This page collects calculated maximum gap near the Fermi level, outward shift of the neighbours and defect formation energy for 6 point defects in crystals that contain iodine. The calculations used PBE+D3(BJ) in VASP 6.6.1.

```
crystal,crystal structure,defect,max. gap near the Fermi level (eV),mean outward shift of neighbours (Å),defect formation energy (eV)
MgPbI4,P-3m1,"Pb vacancy, cell of 23 atoms",2.529,-0.20,3.1
MgI2,CdI2 type,"Mg-on-I antisite, cell of 27 atoms",2.238,-0.64,8.5
SnPb2I4Br2,P3m1,"I-on-Br antisite (next to 3 Sn), cell of 36 atoms",2.016,0.08,0.3
BiTeI,P3m1,"I-on-Te antisite, cell of 27 atoms",1.187,0.12,0.2
CdHgI4,P-4m2,"Cd vacancy, cell of 23 atoms",0.823,-0.36,3.0
SbSI,Pnma,"Sb-on-I antisite, cell of 24 atoms",0.353,-0.09,2.6
```

In this table, the outward shift of the neighbours tends to drop as the defect formation energy rises. An example against the trend: the Pb vacancy in MgPbI4 has a defect formation energy of 3.1 eV, the Cd vacancy in CdHgI4 one of 3.0 eV. The outward shift of the neighbours of the Pb vacancy in MgPbI4 is -0.20 Å, which is larger than -0.36 Å for the Cd vacancy in CdHgI4. The defect formation energy ranges from 0.2 eV for the I-on-Te antisite in BiTeI to 8.5 eV for the Mg-on-I antisite in MgI2. We treat the defects as neutral. Defect energies refer to exchange of atoms with the pure elements.